### Calculated Poisson's ratio, longitudinal speed of sound, elastic constant C33 and Debye temperature for crystals of space group P4_2/mmc

The table lists Poisson's ratio, longitudinal speed of sound, elastic constant C33 and Debye temperature for 7 crystals of space group P4_2/mmc, calculated with PET-MAD-S 1.6 in UPET.

<table>
<tr><th>crystal</th><th>Poisson's ratio</th><th>longitudinal speed of sound (km/s)</th><th>C33 (GPa)</th><th>elastic Debye temperature (K)</th></tr>
<tr><td>SrInN</td><td>0.26</td><td>4.401</td><td>76.6</td><td>299</td></tr>
<tr><td>SrAgN</td><td>0.28</td><td>4.609</td><td>93.4</td><td>313</td></tr>
<tr><td>SrHgN</td><td>0.30</td><td>3.465</td><td>79.4</td><td>222</td></tr>
<tr><td>SrLiN</td><td>0.26</td><td>5.386</td><td>107.1</td><td>385</td></tr>
<tr><td>TiPtMo2</td><td>0.34</td><td>5.127</td><td>301.2</td><td>337</td></tr>
<tr><td>NbPtMo2</td><td>0.35</td><td>4.901</td><td>347.4</td><td>311</td></tr>
<tr><td>TaPtMo2</td><td>0.34</td><td>4.646</td><td>345.0</td><td>304</td></tr>
</table>

Crystals with a higher longitudinal speed of sound mostly have a higher Debye temperature. Not every pair follows this. For NbPtMo2 the longitudinal speed of sound is 4.901 km/s, for SrAgN it is 4.609 km/s, yet the Debye temperature of NbPtMo2, at 311 K, is lower than the 313 K of SrAgN.